The table below lists the effective hole mass and effective electron mass of 16 crystals that contain arsenic. All values were calculated with LDA in GPAW 26.7.0. All structures were first relaxed with PBE. Only then were the listed properties calculated, with a different method.

```
crystal             hole mass (mₑ)  electron mass (mₑ)
AlInAsP (Pmm2)               0.137               0.070
Ga8As3P5 (Pm)                0.141               0.070
Al4Sb3As (P-4m2)             0.150               0.087
Al2GaAs2P (P3m1)             0.164               0.078
Al4Sb2AsP (P-42m)            0.187               0.124
Al2GaAs2P (I-4m2)            0.192               0.103
Al3InAs2P2 (Pm)              0.195               0.331
Al4Sb2AsP (Cm)               0.200               0.360
AlBSbAs (R3m)                0.200               0.331
B4Sb2AsP (Pm)                0.255               0.297
B4Sb2AsP (P-42m)             0.265               0.319
Al2Ga2AsP3 (Cm)              0.274               0.129
Al5GaAs3P3 (P31m)            0.296               0.337
Al5GaAsP5 (Pmm2)             0.317               0.318
TaPbAsO6 (P312)              0.596               0.503
K4Na4SiGe3As8 (C2)           1.343               0.130
```

The effective hole mass ranges from 0.137 mₑ for AlInAsP to 1.343 mₑ for K4Na4SiGe3As8. The effective hole mass and the effective electron mass tend to go together here. Where the effective hole mass is larger, the effective electron mass is mostly larger as well. One exception is K4Na4SiGe3As8. Its effective hole mass is larger than that of Al4Sb2AsP (Cm) (1.343 mₑ against 0.200 mₑ), yet its effective electron mass is smaller (0.130 mₑ against 0.360 mₑ). Comparing Al2Ga2AsP3 with Al3InAs2P2 gives one more exception: Al2Ga2AsP3 has a larger effective hole mass, 0.274 mₑ against 0.195 mₑ, yet a smaller effective electron mass, 0.129 mₑ against 0.331 mₑ. Of the crystals listed, 12 contain phosphorus. Their mean effective hole mass is 0.219 mₑ, while that of the others is 0.572 mₑ.